For 8 crystals of space group I4/mmm that contain nitrogen, the density, lattice parameter c and mean nearest-neighbour distance given here come from SevenNet-0+D3(BJ) calculations run in SevenNet 0.13.0.

```
crystal	density (g/cm³)	c (Å)	mean nearest-neighbour distance (Å)
Ti2N2O	3.285	9.86	1.8945
Hf2N2O	7.762	11.04	2.0175
Zr2N2O	4.180	11.28	2.0544
Sc2AlN3	4.257	12.90	2.0737
Sc3InN4	5.492	9.05	2.2396
Th2SN2	8.907	12.56	2.5302
Th2SeN2	9.342	12.70	2.5522
Th2TeN2	9.594	12.91	2.5818
```

In general, the mean nearest-neighbour distance is larger where the density is higher. Hf2N2O and Sc2AlN3 go against this tendency: Hf2N2O has the higher density (7.762 g/cm³ against 4.257 g/cm³), yet its mean nearest-neighbour distance is smaller (2.0175 Å against 2.0737 Å).